# Elastic constant C12, maximum zone-centre phonon frequency without LO shift, density and Debye temperature of crystals of space group R-3m from calculation

The table lists 10 crystals of space group R-3m with their elastic constant C12, maximum zone-centre phonon frequency without LO shift, density and Debye temperature, calculated with PET-OMat-S in UPET.

```
crystal  C12 (GPa)  max. phonon at Γ, no LO shift (cm⁻¹)  density (g/cm³)  elastic Debye temperature (K)
InBiTe2      10.49                                   100             6.86                            144
LuTlTe2      16.25                                   131             7.69                            158
Rh4PbAs     140.19                                   279            10.76                            204
Y2BiSb       28.66                                   165             6.85                            216
Sc2TeSe      45.93                                   238             5.34                            291
FeW3        191.15                                   229            16.61                            354
Hf2PN       110.88                                   465            11.36                            421
LiGaS2       41.87                                   339             3.48                            465
Hf3RuN4     164.52                                   560            12.95                            508
ZrSi5N8     111.34                                   908             4.33                           1016
```

Among these crystals, InBiTe2 has the lowest Debye temperature, 144 K, while that of ZrSi5N8 is highest, 1016 K. Crystals with a higher Debye temperature mostly have a higher maximum zone-centre phonon frequency without LO shift as well. For FeW3 and Rh4PbAs, the Debye temperature is 354 K and 204 K, and the maximum zone-centre phonon frequency without LO shift is 229 cm⁻¹ and 279 cm⁻¹. Here the crystal with the higher Debye temperature has the lower maximum zone-centre phonon frequency without LO shift, against the tendency. Averaged over the 3 crystals that contain nitrogen, the Debye temperature is 648 K. For the remaining crystals the mean is 262 K.